This table lists the mean nearest-neighbour distance and band gap of 10 crystals of space group P1, calculated with r2SCAN in VASP 6.6.1.

| crystal | mean nearest-neighbour distance (Å) | band gap (eV) |
|---|---|---|
| Mg3ZnCd4O8 | 2.0243 | 1.2 |
| Li4SiGeS6 | 2.2209 | 3.0 |
| Mg2AsP7 | 2.2770 | 0.7 |
| ZrHf2SnO8 | 2.0379 | 4.2 |
| SiO2 | 1.6128 | 6.5 |
| SiGe | 2.3903 | 0.0 |
| HfTi3Se8 | 2.5356 | 0.4 |
| MgGeSbAs | 2.5369 | 0.0 |
| Ga2In2SbAsP2 | 2.4646 | 0.2 |
| GaAlAs2 | 2.4543 | 1.5 |

Across the table, the mean nearest-neighbour distance mostly falls as the band gap rises, though not in every case. HfTi3Se8 and SiGe run against the tendency: with a band gap of 0.4 eV against 0.0 eV, HfTi3Se8 has the larger band gap, whereas its mean nearest-neighbour distance, 2.5356 Å against 2.3903 Å, is larger. MgGeSbAs shows the largest mean nearest-neighbour distance in the set, 2.5369 Å, while SiO2 shows the smallest, 1.6128 Å.